Maximum shift of a host atom, outward shift of the neighbours and density of states near the Fermi level for a set of point defects in crystals that contain tellurium

This table holds 7 point defects in crystals that contain tellurium. The maximum shift of a host atom, outward shift of the neighbours and density of states near the Fermi level shown for each were calculated with rev-vdW-DF2 in CP2K.

| crystal | crystal structure | defect | max. shift of a host atom (Å) | mean outward shift of neighbours (Å) | DOS within 0.4 eV of the Fermi level (states/eV per atom) |
|---|---|---|---|---|---|
| TaWTe4 | P-6m2 | W vacancy, cell of 23 atoms | 0.120 | 0.0 | 0.688 |
| PtGeSb2Te5 | P3m1 | Sb vacancy (site 2 of 2), cell of 35 atoms | 0.207 | −0.1 | 0.484 |
| NbMoTe4 | P-6m2 | Nb vacancy, cell of 23 atoms | 0.077 | 0.0 | 0.376 |
| Sn2TeSe2S | Pm | S vacancy, cell of 23 atoms | 0.231 | 0.2 | 0.359 |
| ZrPtTeSe3 | P3m1 | Se vacancy (site 2 of 3), cell of 23 atoms | 0.164 | 0.1 | 0.305 |
| NbMoTeSe3 | P3m1 | Mo-on-Se antisite (site 2 of 3), +0.8% biaxial strain in the (0001) plane, cell of 24 atoms | 0.170 | −0.2 | 0.304 |
| Pt2TeSeS2 | P3m1 | S-on-Pt antisite (next to 3 S and 3 Se), cell of 24 atoms | 0.169 | 0.1 | 0.263 |

In this table, density of states near the Fermi level and maximum shift of a host atom are not related in any clear way. Of all entries, the S vacancy in Sn2TeSe2S has the largest maximum shift of a host atom, at 0.231 Å, and the Nb vacancy in NbMoTe4 the smallest, at 0.077 Å. I split the table into the 4 crystals that contain selenium and the remaining ones. Their mean maximum shifts of a host atom are 0.183 Å and 0.135 Å.